### Table of surface energy and electron affinity for films with (001) faces

The table lists surface energy and electron affinity for 12 films with (001) faces. All values were calculated with PBEsol in ABINIT.

```
crystal          crystal structure    film  surface energy (J/m²)  electron affinity (eV)
BaTiAg2Se4(001)               I222   4.2 Å                   0.29                    4.04
LiAlO2(001)               P4_12_12   6.3 Å                   1.68                    2.55
ZrHfO4(001)                 P2_1/c   5.4 Å                   1.36                    3.19
BaO(001)                 rock salt  14.0 Å                   0.38                    1.17
AlN(001)                 rock salt  22.2 Å                   1.58                    1.37
CaS(001)                 rock salt   8.5 Å                   0.50                    2.48
LiI(001)                 rock salt  14.8 Å                   0.12                    1.74
BaH2(001)                     Pnma  11.6 Å                   0.51                    1.24
BaTiS4(001)                   C2/c  11.1 Å                   0.31                    4.01
HfO2(001)                   P2_1/c   7.8 Å                   1.62                    3.02
SiGeO4(001)                   P2_1  21.1 Å                   1.58                    5.23
LiF(001)                 rock salt  16.0 Å                   0.36                    0.72
```

Of the crystals in the table, LiAlO2(001) has the highest surface energy, at 1.68 J/m². The lowest surface energy belongs to LiI(001), at 0.12 J/m². Sorting the table by the electron affinity does not bring the surface energies into any clear order. Crystals that contain oxygen number 5. Their surface energy averages 1.32 J/m². The rest average 0.52 J/m².